Here we look at 8 nitrogen interstitials. Their maximum shift of a host atom and maximum gap near the Fermi level, as listed below, are results of calculations with PBEsol, performed in VASP.

<table>
<tr><th>crystal</th><th>crystal structure</th><th>defect</th><th>max. shift of a host atom (Å)</th><th>max. gap near the Fermi level (eV)</th></tr>
<tr><td>Si3N4</td><td>I-43d</td><td>N interstitial, cell of 29 atoms</td><td>0.9</td><td>2.033</td></tr>
<tr><td>Al4InN5</td><td>R-3m</td><td>N interstitial, cell of 41 atoms</td><td>0.7</td><td>2.089</td></tr>
<tr><td>GaN</td><td>zinc blende</td><td>N interstitial, cell of 33 atoms</td><td>0.6</td><td>1.064</td></tr>
<tr><td>ScAlIn2N4</td><td>R-3m</td><td>N interstitial, cell of 33 atoms</td><td>0.6</td><td>0.619</td></tr>
<tr><td>ScAlInN3</td><td>P3m1</td><td>N interstitial, cell of 25 atoms</td><td>0.6</td><td>0.399</td></tr>
<tr><td>Li2SnN2</td><td>P-3m1</td><td>N interstitial, cell of 31 atoms</td><td>0.5</td><td>0.549</td></tr>
<tr><td>ScInN2</td><td>P3m1</td><td>N interstitial, cell of 37 atoms</td><td>0.5</td><td>0.787</td></tr>
<tr><td>Sc2AlInN4</td><td>R-3m</td><td>N interstitial, cell of 33 atoms</td><td>0.4</td><td>0.210</td></tr>
</table>

There is a general tendency for the maximum shift of a host atom to be larger where the maximum gap near the Fermi level is larger. The tendency does not hold for every pair. Compare the N interstitial in ScInN2 and the N interstitial in ScAlInN3: the N interstitial in ScInN2 has the larger maximum gap near the Fermi level (0.787 eV against 0.399 eV), while its maximum shift of a host atom is smaller (0.5 Å against 0.6 Å).